## Table of ionisation energy and effective hole mass: sheets that contain hafnium

r2SCAN calculations in VASP gave the ionisation energy and effective hole mass listed here for 6 sheets that contain hafnium. Structures: relaxed with PBE+D3(BJ) before these calculations.

| crystal | form | ionisation energy (eV) | hole mass (mₑ) |
|---|---|---|---|
| HfIN | 2 layers | 5.2 | 0.44 |
| HfSeS | single layer | 6.1 | 0.22 |
| Zr2Hf2Se3S5 | 2 layers | 6.2 | 0.22 |
| Hf3Se2S4 | single layer | 6.2 | 0.23 |
| HfS2 | 3 layers | 6.6 | 0.31 |
| HfSn2S6 | 2 layers | 6.9 | 0.41 |

In this table, effective hole mass and ionisation energy show no clear relation.